Below are calculated values of c-axis phonon-limited resistivity at 300 K and formation energy for 7 crystals that contain tungsten. The calculations used r2SCAN in the unnamed code.

| crystal | structure | c-axis phonon-limited resistivity at 300 K (μΩ cm) | formation energy (eV/atom) |
|---|---|---|---|
| Ta2W | I4/mmm | 16 | −0.0761 |
| TaW2Mo3 | P4/mmm | 5 | −0.1018 |
| Ti2InW | P4/mmm | 36 | −0.2263 |
| WSi2 | I4/mmm | 8 | −0.3122 |
| W2P3 | P-6m2 | 132 | −0.4099 |
| TiW3N4 | P-6m2 | 276 | −0.6628 |
| Nb4WC2N3 | P-6m2 | 79 | −0.9142 |

- In this table, the c-axis phonon-limited resistivity at 300 K tends to be lower where the formation energy is higher.
- Ta2W and TaW2Mo3 do not fit the tendency. The formation energy is −0.0761 eV/atom for Ta2W and −0.1018 eV/atom for TaW2Mo3. The c-axis phonon-limited resistivity at 300 K is 16 μΩ cm for Ta2W and 5 μΩ cm for TaW2Mo3, so the c-axis phonon-limited resistivity at 300 K of Ta2W is higher.
- Ta2W has the highest formation energy in the table, at −0.0761 eV/atom. Nb4WC2N3 has the lowest, at −0.9142 eV/atom.